The table lists the formation energy, volume per atom and band gap of 11 crystals that contain strontium, all calculated with PBE+D3(BJ) in CP2K 2026.2. A calculated result does not mean that the crystal can be made. Some of these crystals are so far only on paper.

\begin{tabular}{lrrr}
\hline
crystal & formation energy (eV/atom) & volume per atom (Å³) & band gap (eV) \\
\hline
SrAl2B2S7 (R32) & -0.952 & 26.4 & 2.40 \\
SrSnO3 (P6\_3/mmc) & -1.885 & 15.5 & 2.03 \\
SrCaSnPbO6 (Cm) & -2.016 & 14.0 & 1.09 \\
SrSn2PbO6 (Pmm2) & -1.776 & 14.0 & 0.91 \\
SrSnS3 (P6\_3/mmc) & -1.021 & 24.9 & 0.00 \\
SrInPb (Pnma) & -0.436 & 31.8 & 0.00 \\
SrGeAs2 (P3m1) & -0.107 & 31.5 & 0.00 \\
SrCd3O4 (Pm-3m) & -1.502 & 14.4 & 0.00 \\
SrPb3 (Cu3Au type) & -0.389 & 31.5 & 0.00 \\
SrSnSe3 (P6\_3/mmc) & -0.806 & 28.1 & 0.00 \\
SrSnTe3 (P6\_3/mmc) & -0.504 & 33.7 & 0.00 \\
\hline
\end{tabular}

There is a tendency for the formation energy to be higher in crystals whose volume per atom is larger. The tendency does not hold for SrSnTe3 and SrGeAs2. The volume per atom of SrSnTe3 is larger (33.7 Å³ against 31.5 Å³), but its formation energy is lower (-0.504 eV/atom against -0.107 eV/atom).